The table lists density and volume per atom for 8 crystals of two elements, calculated at the PBEsol level with VASP 6.6.1. Unlike the other columns, the mean atomic mass is fixed by the formula alone.

```
crystal	density (g/cm³)	mean atomic mass (u)	volume per atom (Å³)
MoS3 (ReO3 type)	3.211	48.03	24.84
ZrCl2 (fluorite)	4.475	54.04	20.05
Ti5Co11 (P4mm)	8.008	55.47	11.50
Ca3La (Cu3Au type)	2.732	64.79	39.37
Si3Pb (R3m)	4.983	72.86	24.28
Na4Au3 (Cmmm)	8.081	97.55	20.05
TaP (wurtzite)	9.455	105.96	18.61
InTe (Immm)	6.932	121.21	29.04
```

Where the density is higher, the volume per atom is usually smaller. An exception is InTe: its density is higher than that of ZrCl2 (6.932 g/cm³ against 4.475 g/cm³), yet its volume per atom is larger (29.04 Å³ against 20.05 Å³).

Despite a larger volume per atom, InTe exceeds ZrCl2 in density since its mean atomic mass, 121.21 u, is higher than 54.04 u. The volume per atom is largest for Ca3La, at 39.37 Å³, and smallest for Ti5Co11, at 11.50 Å³.